**Point defects in crystals that contain iodine: maximum gap near the Fermi level and maximum shift of a host atom**

The maximum gap near the Fermi level and maximum shift of a host atom given here for 9 point defects in crystals that contain iodine were obtained by calculation, using r2SCAN as implemented in the unnamed plane-wave code.

| crystal | crystal structure | defect | max. gap near the Fermi level (eV) | max. shift of a host atom (Å) |
|---|---|---|---|---|
| NaI | rock salt | Na vacancy, cell of 31 atoms | 4.48 | 0.06 |
| CaI2 | Pnnm | Ca interstitial, cell of 25 atoms | 3.93 | 0.12 |
| TlGeI3 | Cmcm | I vacancy (site 2 of 2), cell of 29 atoms | 1.70 | 0.29 |
| LaSc2S4I | P4/mmm | Sc vacancy, cell of 31 atoms | 1.54 | 0.13 |
| CsGeI3 | R3m | Cs vacancy, cell of 44 atoms | 1.26 | 0.17 |
| RbAuIBr2 | P-1 | Au-on-I antisite, cell of 30 atoms | 0.88 | 0.95 |
| Cs2SnI5Br | I4mm | Cs vacancy, cell of 35 atoms | 0.61 | 0.22 |
| AgBiAsI | R3m | Bi-on-I antisite, cell of 28 atoms | 0.47 | 0.28 |
| LaBi2IO4 | P4/mmm | Xe interstitial, cell of 33 atoms | 0.27 | 2.25 |

The maximum gap near the Fermi level and the maximum shift of a host atom tend to run in opposite directions here: a larger maximum gap near the Fermi level usually comes with a smaller maximum shift of a host atom. Compare the I vacancy in TlGeI3 with the Cs vacancy in CsGeI3. Although the I vacancy in TlGeI3 has the larger maximum gap near the Fermi level (1.70 eV, against 1.26 eV for the Cs vacancy in CsGeI3), its maximum shift of a host atom of 0.29 Å is larger than the 0.17 Å of the Cs vacancy in CsGeI3. Of all crystals in the table, the Xe interstitial in LaBi2IO4 has the largest maximum shift of a host atom (2.25 Å) and the Na vacancy in NaI the smallest (0.06 Å).